For 8 crystals that contain sulfur, I computed the maximum atomic spin moment, degree of spin polarisation near the Fermi level and density of states near the Fermi level with FLEUR MaX-R8.1 at the PBEsol level, and the results are collected in the following table. All structures had first been relaxed using PBE. The mean atomic mass in the table is not a result of the calculations but follows from the chemical formula.

| crystal | mean atomic mass (u) | max. spin moment of an atom (μB) | degree of spin polarisation (%) | DOS within 0.2 eV of the Fermi level (states/eV per atom) |
|---|---|---|---|---|
| ErS (rock salt) | 100 | 2.30 | 98 | 7.49 |
| HoS (rock salt) | 98 | 3.41 | 97 | 8.09 |
| ErS (NiAs type) | 100 | 2.27 | 96 | 7.73 |
| NdS (rock salt) | 88 | 3.43 | 96 | 7.19 |
| TbS (rock salt) | 95 | 5.66 | 94 | 4.81 |
| VTl2CS (P-6m2) | 101 | 0.87 | 72 | 0.59 |
| CaNiSO (Pmmm) | 37 | 0.66 | 60 | 0.56 |
| VSi2BiS2 (P4mm) | 63 | 0.83 | 41 | 0.54 |

As a tendency, the density of states near the Fermi level and the degree of spin polarisation near the Fermi level rise together: the crystals whose density of states near the Fermi level is higher are mostly those whose degree of spin polarisation near the Fermi level is higher. Compared with ErS (rock salt), HoS has a higher density of states near the Fermi level, 8.09 states/eV per atom against 7.49 states/eV per atom. Its degree of spin polarisation near the Fermi level, however, is lower: 97 % for HoS and 98 % for ErS (rock salt).